Computed density of states near the Fermi level and distance to the site's neighbours for point defects in crystals that contain zirconium

The table below gives calculated values of the density of states near the Fermi level and distance to the site's neighbours for 6 point defects in crystals that contain zirconium. All calculations used TPSS as implemented in VASP.

```
crystal     crystal structure   defect  DOS within 0.4 eV of the Fermi level (states/eV per atom)  mean distance to neighbours (Å)
YZrHf2                   Pmm2    25% W                                                      1.159                             3.17
ZrTiPb2                  Pmma  12.5% W                                                      0.707                             3.16
ZrWS2                    Pmm2   25% Se                                                      0.629                             2.60
Zr2TiPdSi4                 Pm   25% Ge                                                      0.437                             2.84
Zr2InN               P6_3/mmc    25% P                                                      0.431                             2.51
ZrHfN2                  P-6m2    25% C                                                      0.260                             2.28
```

Of all entries, YZrHf2 with 25% W has the largest distance to the site's neighbours (3.17 Å) and ZrHfN2 with 25% C the smallest (2.28 Å). A higher density of states near the Fermi level is, for most entries, accompanied by a larger distance to the site's neighbours. Exceptions do occur. ZrWS2 with 25% Se has a higher density of states near the Fermi level than Zr2TiPdSi4 with 25% Ge (0.629 states/eV per atom against 0.437 states/eV per atom), yet its distance to the site's neighbours is smaller (2.60 Å against 2.84 Å).